The table below lists the Grüneisen parameter, entropy at 298 K and maximum zone-centre phonon frequency without LO shift of 8 crystals of space group P-43m, all calculated with PET-OMAD-S in UPET.

| crystal | Grüneisen parameter at 300 K | entropy at 298 K (J/(K·mol of atoms)) | max. phonon at Γ, no LO shift (cm⁻¹) |
|---|---|---|---|
| Zn4Te3Se | 0.8 | 40.05 | 190.3 |
| NbCu3Te4 | 0.8 | 40.04 | 256.1 |
| In4BiP3 | 0.7 | 37.17 | 289.1 |
| In4SbP3 | 0.8 | 35.35 | 297.5 |
| Mg3ZnSe4 | 0.5 | 34.81 | 297.2 |
| In4AsP3 | 0.6 | 33.83 | 313.7 |
| Ga4PN3 | 1.0 | 19.73 | 555.6 |
| Si3C5 | 0.9 | 7.21 | 910.7 |

In terms of maximum zone-centre phonon frequency without LO shift, the table spans from Zn4Te3Se, at 190.3 cm⁻¹, up to Si3C5, at 910.7 cm⁻¹. On the whole, the entropy at 298 K is lower where the maximum zone-centre phonon frequency without LO shift is higher, although the trend is not strict. An example of an exception is provided by In4SbP3 and Mg3ZnSe4. The maximum zone-centre phonon frequency without LO shift is higher for In4SbP3 (297.5 cm⁻¹) than for Mg3ZnSe4 (297.2 cm⁻¹), but the entropy at 298 K is higher for In4SbP3, at 35.35 J/(K·mol of atoms) against 34.81 J/(K·mol of atoms). A consistent decline in maximum zone-centre phonon frequency without LO shift appears down the group in the series In4AsP3 313.7 cm⁻¹, In4SbP3 297.5 cm⁻¹, In4BiP3 289.1 cm⁻¹.